## Minimum direct gaps for a set of crystals of three elements

Listed below are 14 crystals of three elements with their minimum direct gaps. The values were calculated in GPAW 26.7.0 at the PBEsol level. All crystals were taken in structures that had already been relaxed with r2SCAN. The column of mean atomic mass was derived from the formulas alone.

| crystal | structure | mean atomic mass (u) | minimum direct gap (eV) |
|---|---|---|---|
| NaBiF6 | Fm-3m | 43.2 | 2.79 |
| Pb10SeS9 | C2/m | 122.0 | 0.36 |
| BaSbH | R3m | 86.7 | 0.96 |
| TiCoBi | half-Heusler | 105.3 | 1.62 |
| TiSi3O8 | Fmm2 | 21.7 | 4.16 |
| AgGaS2 | I-42d | 60.4 | 0.97 |
| SnSiO4 | Ima2 | 35.1 | 2.53 |
| GaAlAs2 | P3m1 | 61.6 | 0.74 |
| CsAuCl3 | I4/mmm | 87.2 | 0.73 |
| K3AsS4 | I-42m | 40.1 | 2.19 |
| KGe2Br5 | I4/mcm | 73.0 | 2.11 |
| KSnI3 | cubic perovskite | 107.7 | 0.26 |
| NaInSe2 | R-3m | 73.9 | 1.20 |
| AlGaO3 | R3c | 28.9 | 3.98 |

No crystal in the table had a minimum direct gap above that of TiSi3O8, which was 4.16 eV, or below that of KSnI3, which was 0.26 eV. Crystals with a larger minimum direct gap mostly had a lower mean atomic mass.

One counterexample was TiCoBi, whose minimum direct gap of 1.62 eV was larger than that of GaAlAs2, at 0.74 eV. Its mean atomic mass, 105.3 u, was nevertheless higher than the 61.6 u found for GaAlAs2. Averaged over the 3 crystals that contain oxygen, the minimum direct gap was 3.56 eV. For the rest it was 1.27 eV.